### Crystals of space group Pm, densities of states near the Fermi level from calculation

For 6 crystals of space group Pm, the densities of states near the Fermi level given below were calculated with LDA using SIESTA 5.4.2. Before these calculations, the structures were relaxed with PBEsol. Unlike the other quantities, the mean atomic mass is taken from the formula rather than calculated.

```
crystal        DOS within 0.2 eV of the Fermi level (states/eV per atom)  mean atomic mass (u)
Cd3Ni3Te4                                                          0.492                102.37
ZrTi3Si4                                                           0.306                 43.40
Al2Ga2AsN3                                                         0.066                 38.79
Ni2PdIrSi2Ge2                                                      0.303                 77.18
MnFe3NiPt                                                          1.337                 79.37
CoNi3Si4                                                           0.262                 43.42
```

Among these crystals the density of states near the Fermi level is highest for MnFe3NiPt (1.337 states/eV per atom) and lowest for Al2Ga2AsN3 (0.066 states/eV per atom). Crystals with a higher density of states near the Fermi level generally have a higher mean atomic mass.

The tendency does not hold for ZrTi3Si4 and Ni2PdIrSi2Ge2: the density of states near the Fermi level of ZrTi3Si4 is higher (0.306 states/eV per atom against 0.303 states/eV per atom), while its mean atomic mass is lower (43.40 u against 77.18 u). The density of states near the Fermi level of ZrTi3Si4 (0.306 states/eV per atom) is close to that of Ni2PdIrSi2Ge2 (0.303 states/eV per atom), while the mean atomic mass is 43.40 u and 77.18 u respectively.